**Table of density of states near the Fermi level, mean nearest-neighbour distance, energy above the bulk and band gap: single layers**

The following table gives density of states near the Fermi level, mean nearest-neighbour distance, energy above the bulk and band gap for 15 single layers. These are calculated values, obtained with the unnamed code at the PBE+D3(BJ) level.

| crystal | DOS within 0.2 eV of the Fermi level (states/eV per atom) | mean nearest-neighbour distance (Å) | energy above the bulk (J/m²) | band gap (eV) |
|---|---|---|---|---|
| Hg2AsI | 0.1 | 2.6932 | 0.29 | 0.0 |
| CuSn3O4 | 0.1 | 2.0725 | 0.42 | 0.0 |
| Ta2PdSe3S3 | 0.2 | 2.4470 | 0.53 | 0.0 |
| ZrSnSe4 | 0.2 | 2.7018 | 0.39 | 0.0 |
| TaSn2SeS5 | 0.2 | 2.4954 | 0.34 | 0.0 |
| TiPdMoS6 | 0.2 | 2.3843 | 0.58 | 0.0 |
| HfPtTe2Se2 | 0.3 | 2.6228 | 0.53 | 0.0 |
| ZnSiCS | 0.3 | 1.9547 | 0.51 | 0.0 |
| TiSe2 | 0.3 | 2.5480 | 0.57 | 0.0 |
| As4P3I3 | 0.4 | 2.4564 | 0.36 | 0.0 |
| TaAsCl | 0.5 | 2.5923 | 0.54 | 0.0 |
| NbWSe2S2 | 0.6 | 2.4640 | 0.62 | 0.0 |
| NbWSe4 | 0.6 | 2.5505 | 0.63 | 0.0 |
| TiCl3 | 0.7 | 2.4149 | 0.23 | 0.0 |
| Nb2TeS3 | 0.8 | 2.5131 | 0.55 | 0.0 |

The energy above the bulk and the mean nearest-neighbour distance do not appear to be related in any consistent way here.